### Computed gap between filled and empty levels and maximum atomic spin moment for antimony-doped crystals

For 12 antimony-doped crystals, the gap between filled and empty levels and maximum atomic spin moment come from calculations with HSE06 in VASP. The table collects them. Relaxation of the structures was done earlier, with r2SCAN.

```
crystal    crystal structure                             defect  gap between filled and empty levels (eV)  max. spin moment of an atom (μB)
Mg2SiO4                P-3m1         Sb-doped, cell of 42 atoms                                      1.47                              0.30
MgCdSe2                 P3m1         Sb-doped, cell of 36 atoms                                      0.47                              0.27
Mg2SiSnO6                 R3         Sb-doped, cell of 40 atoms                                      0.85                              0.26
Cu2O                   Pn-3m         Sb-doped, cell of 24 atoms                                      0.33                              0.66
AlN              zinc blende         Sb-doped, cell of 54 atoms                                      0.47                              0.00
GaAs                wurtzite         Sb-doped, cell of 36 atoms                                      0.07                              0.00
Rb5CuSe3               P-62m         Sb-doped, cell of 27 atoms                                      0.97                              0.27
Sn2O3                      –  Sb-doped, sheet, cell of 30 atoms                                      1.06                              0.32
HgS                   P3_221         Sb-doped, cell of 24 atoms                                      0.85                              0.32
SnSiO4                C222_1         Sb-doped, cell of 24 atoms                                      1.85                              0.24
SiN2                    Pa-3         Sb-doped, cell of 24 atoms                                      0.84                              0.30
Ag2SO3                P2_1/c         Sb-doped, cell of 48 atoms                                      0.47                              0.21
```

Across these crystals, the maximum atomic spin moment says little about the gap between filled and empty levels.